## Calculated mean nearest-neighbour distance, formation energy and maximum zone-centre phonon frequency without LO shift for crystals of three elements

This table holds calculated mean nearest-neighbour distance, formation energy and maximum zone-centre phonon frequency without LO shift for 15 crystals of three elements. The calculations used PW91 and were run in SIESTA.

| crystal | mean nearest-neighbour distance (Å) | formation energy (eV/atom) | max. phonon at Γ, no LO shift (cm⁻¹) |
|---|---|---|---|
| BaTiO3 (cubic perovskite) | 2.176 | -3.303 | 466.70 |
| NaTiO3 (P4mm) | 1.977 | -2.401 | 768.09 |
| WMoO6 (P4mm) | 1.830 | -2.075 | 994.95 |
| WMoO6 (Fm-3m) | 1.914 | -2.061 | 1022.32 |
| TiIrO4 (Cmmm) | 1.987 | -1.983 | 749.39 |
| RuWO4 (Cmmm) | 1.975 | -1.617 | 745.92 |
| TiTaN2 (Imm2) | 2.195 | -1.539 | 591.78 |
| SrSnS2 (Pmm2) | 2.896 | -1.511 | 223.64 |
| IrWO4 (Cmmm) | 1.985 | -1.459 | 724.20 |
| BaPI (Cc) | 2.931 | -0.941 | 179.33 |
| LaPd2As2 (P4/mmm) | 2.738 | -0.837 | 193.38 |
| Li2InPd (F-43m) | 2.787 | -0.499 | 378.61 |
| TiAl2Cu (P4/mmm) | 2.736 | -0.397 | 371.55 |
| In2AsP (R3m) | 2.621 | -0.254 | 291.94 |
| K10IN3 (P-6m2) | 2.909 | -0.012 | 264.36 |

In this set, WMoO6 (Fm-3m) has the highest maximum zone-centre phonon frequency without LO shift and BaPI the lowest maximum zone-centre phonon frequency without LO shift, with values of 1022.32 cm⁻¹ and 179.33 cm⁻¹. The mean nearest-neighbour distance and the maximum zone-centre phonon frequency without LO shift tend to move in opposite directions in this set. The tendency does not hold for Li2InPd and In2AsP. With 2.787 Å against 2.621 Å, Li2InPd has the larger mean nearest-neighbour distance, but its maximum zone-centre phonon frequency without LO shift, 378.61 cm⁻¹, is higher than that of In2AsP, 291.94 cm⁻¹. I found a further exception in K10IN3 and LaPd2As2. The mean nearest-neighbour distance of K10IN3 is larger (2.909 Å versus 2.738 Å for LaPd2As2), but its maximum zone-centre phonon frequency without LO shift is higher than that of LaPd2As2 (264.36 cm⁻¹ versus 193.38 cm⁻¹). I split the table into the 7 crystals that contain oxygen and the others. The mean maximum zone-centre phonon frequency without LO shift is 781.65 cm⁻¹ in the first group and 311.82 cm⁻¹ in the second.